Computed band gaps for crystals of space group C2

The band gaps shown here for 7 crystals of space group C2 were not measured but calculated, with MS2 as implemented in VASP. Before these calculations, the structures were relaxed with PBEsol. The mean atomic mass given in the table was not a result of the calculations but followed directly from the chemical formula.

```
crystal      mean atomic mass (u)  band gap (eV)
TiSi3O8                        22           4.88
HfTiN2                         64           0.00
TiC2O6                         19           3.67
Si4GeSnO12                     28           4.03
In4AgAuSn4                    124           0.00
Ge2CO6                         28           4.15
Ta2NbSi3Ge3                    84           0.00
```

The mean atomic mass and the band gap tended to move in opposite directions: where the mean atomic mass was higher, the band gap was usually smaller. This did not hold for Ge2CO6 and TiC2O6. The mean atomic mass of Ge2CO6, 28 u, exceeded that of TiC2O6, 19 u, but the band gap of Ge2CO6 was larger, at 4.15 eV against 3.67 eV. For the rest of the table the mean band gap was 0.00 eV, whereas for the 4 crystals that contain oxygen it was 4.18 eV.